### Table of densities of states near the Fermi level for crystals that contain nitrogen

For 9 crystals that contain nitrogen, the densities of states near the Fermi level were calculated with PW91, using SIESTA 5.4.2, and are collected in the following table. The crystal structures had been relaxed with PBEsol before these calculations were made. The mean atomic mass is not a result of the calculations but follows directly from the formula.

<table>
<tr><th>crystal</th><th>structure</th><th>DOS within 0.2 eV of the Fermi level (states/eV per atom)</th><th>mean atomic mass (u)</th></tr>
<tr><td>ZrV2CN2</td><td>P3m1</td><td>0.611</td><td>39</td></tr>
<tr><td>Zr2N</td><td>rutile</td><td>0.516</td><td>65</td></tr>
<tr><td>TaNbN2</td><td>P-3m1</td><td>0.496</td><td>75</td></tr>
<tr><td>TiNb3N4</td><td>Pm-3m</td><td>0.472</td><td>48</td></tr>
<tr><td>ZrHfTi2N4</td><td>Pmmm</td><td>0.397</td><td>53</td></tr>
<tr><td>WMoN3F3</td><td>Cm</td><td>0.390</td><td>47</td></tr>
<tr><td>AlBAsN</td><td>Pmm2</td><td>0.204</td><td>32</td></tr>
<tr><td>GaInAsN</td><td>P3m1</td><td>0.123</td><td>68</td></tr>
<tr><td>NbN</td><td>WC type</td><td>0.119</td><td>53</td></tr>
</table>

The density of states near the Fermi level ranges from 0.119 states/eV per atom for NbN to 0.611 states/eV per atom for ZrV2CN2. When the crystals are compared by mean atomic mass and by density of states near the Fermi level, no clear connection between the two is found. Averaged over the 3 crystals that contain zirconium, the density of states near the Fermi level comes to 0.508 states/eV per atom. The other crystals give a mean of 0.301 states/eV per atom.